Outward shift of the neighbours and maximum shift of a host atom of point defects in crystals that contain cadmium: calculated values

Using VASP 6.6.1 at the PBE level, the outward shift of the neighbours and maximum shift of a host atom were worked out for 13 point defects in crystals that contain cadmium, as the table shows.

```
crystal	crystal structure	defect	mean outward shift of neighbours (Å)	max. shift of a host atom (Å)
In2CdS4	spinel	Cd vacancy, cell of 27 atoms	0.0	0.04
Mg2Cd4Se3S3	P-3m1	Cd-on-Mg antisite, cell of 36 atoms	0.1	0.08
BaCd2P2	P-3m1	Ba vacancy, cell of 29 atoms	0.1	0.09
ZnCdSeS	Cm	Se-on-Cd antisite (site 1 of 3), cell of 36 atoms	0.0	0.15
MgZn2CdSe4	P-42m	Cd-on-Zn antisite, cell of 32 atoms	0.2	0.16
ZnCd5Se5S	P3m1	Zn-on-Se antisite (site 2 of 5), cell of 36 atoms	0.1	0.21
ZnCd3Te2Se2	Cmm2	Cd vacancy (site 1 of 2), cell of 31 atoms	-0.2	0.32
Mg3Zn2CdO6	Cm	Zn vacancy (site 1 of 2), cell of 35 atoms	0.2	0.33
CdHgTeSe	R3m	Hg-on-Se antisite, cell of 28 atoms	0.3	0.64
Na2Li4CdCl8	I4/mmm	Cd-on-Na antisite, cell of 30 atoms	0.1	0.73
MgZn2CdS4	P3m1	S vacancy (next to 1 Cd and 3 Zn), cell of 31 atoms	-0.1	0.86
MgZnCdTe3	P3m1	Te vacancy (next to 1 Cd and 3 Zn), cell of 23 atoms	0.0	1.29
Cd5HgTe6	P3m1	Te vacancy (site 5 of 6), cell of 35 atoms	-0.1	1.30
```

No clear link between the maximum shift of a host atom and the outward shift of the neighbours emerged from these values. Among these crystals, the Te vacancy in Cd5HgTe6 had the largest maximum shift of a host atom, at 1.30 Å, and the Cd vacancy in In2CdS4 the smallest, at 0.04 Å.